**Crystals that contain sulfur: density, minimum optical phonon frequency and volume per atom**

Calculations with SCAN in VASP gave density, minimum optical phonon frequency and volume per atom for 8 crystals that contain sulfur. The results are listed below. The mean atomic mass follows directly from the formula. It was not calculated.

```
crystal,density (g/cm³),min. optical phonon at Γ (cm⁻¹),volume per atom (Å³),mean atomic mass (u)
Ge2SeS (Pmm2),4.926,-97.0,21.60,64
CdS (wurtzite),4.751,43.6,25.25,72
MgCdTeS (P3m1),4.260,59.8,28.88,74
Sn3Se2S (P-3m1),5.780,-88.7,26.15,91
Ba3SeS2 (P-6m2),4.511,61.9,34.05,93
Sn2TeS (P4/mmm),5.803,-144.9,28.41,99
Pb2SeS (P4/mmm),7.876,-53.8,27.69,131
Pb2TeS (P4/mmm),7.795,-128.4,30.57,144
```

Crystals with a higher density mostly have a lower minimum optical phonon frequency. Pb2SeS and Ge2SeS break the trend. The density is higher for Pb2SeS (7.876 g/cm³) than for Ge2SeS (4.926 g/cm³). The minimum optical phonon frequency is higher for Pb2SeS (−53.8 cm⁻¹) than for Ge2SeS (−97.0 cm⁻¹). The minimum optical phonon frequency is highest for Ba3SeS2 (61.9 cm⁻¹) and lowest for Sn2TeS (−144.9 cm⁻¹). The table gives the phonon frequencies. Imaginary frequencies are written as negative numbers. Where one occurs, the structure is not stable as given.